## Table of calculated density of states near the Fermi level and work function for films with (100) faces

Calculations with GPAW at the PBEsol+D3(BJ) level yielded the density of states near the Fermi level and work function reported below for 9 films with (100) faces. Prior to these calculations, all structures were relaxed with PBEsol.

```
crystal,crystal structure,film,DOS within 0.2 eV of the Fermi level (states/eV per atom),work function (eV)
Si3GeC2(100),I-4m2,9.8 Å,0.13,4.48
MgGaN(100),P4/nmm,7.9 Å,0.18,3.73
InAgSe2(100),P4/nmm,3.9 Å,0.23,4.21
InSb(100),I-4m2,11.6 Å,0.40,4.40
LiLaBi2(100),P4/nmm,9.1 Å,0.44,3.78
CuAu3Sn4(100),C2/m,10.8 Å,0.47,4.24
BaAl4(100),I4/mmm,9.0 Å,0.49,3.55
Cu3Sn(100),Pmmn,4.3 Å,0.51,4.60
RbO2(100),–,"10 Å, Rb at the surface",1.96,3.77
```

The density of states near the Fermi level ranges from 0.13 states/eV per atom for Si3GeC2(100) to 1.96 states/eV per atom for RbO2(100). Comparing the density of states near the Fermi level with the work function, we find no clear trend in this table.